Table of substitution energy and density of states near the Fermi level for point defects in crystals that contain gold

For 9 point defects in crystals that contain gold, the substitution energy and density of states near the Fermi level were calculated with r2SCAN using VASP 6.6.1, and the results are given below.

\begin{tabular}{lrrrr}
\hline
crystal & crystal structure & defect & substitution energy (eV) & DOS within 0.4 eV of the Fermi level (states/eV per atom) \\
\hline
Zr3Au & Pm-3n & Cu-doped, cell of 32 atoms & 1.7 & 1.0 \\
Ni4CuAuSn2 & R-3m & Cd-doped, cell of 32 atoms & 0.6 & 0.5 \\
AuSb2 & Pa-3 & Pt-doped, cell of 24 atoms & -1.3 & 0.4 \\
In2Au & antifluorite & Si-doped, cell of 24 atoms & 1.2 & 0.3 \\
LaAl3Au & I4mm & Pt-doped, cell of 25 atoms & -1.0 & 0.3 \\
Au5Sn & R32 & Bi-doped, cell of 24 atoms & 0.6 & 0.3 \\
AgAu7 & Fm-3m & Pd-doped, cell of 32 atoms & -0.3 & 0.3 \\
LuAl7Au3 & R-3c & Li-doped, cell of 44 atoms & 2.1 & 0.2 \\
Ba3Zn2Au2P4 & P-3m1 & Hg-doped, cell of 44 atoms & 0.7 & 0.1 \\
\hline
\end{tabular}

Of all entries, Li-doped LuAl7Au3 has the highest substitution energy, 2.1 eV, and Pt-doped AuSb2 the lowest, -1.3 eV. Sorting by density of states near the Fermi level gives no clear order in substitution energy.

Defect energies are for neutral defects, with atoms exchanged with the pure elements.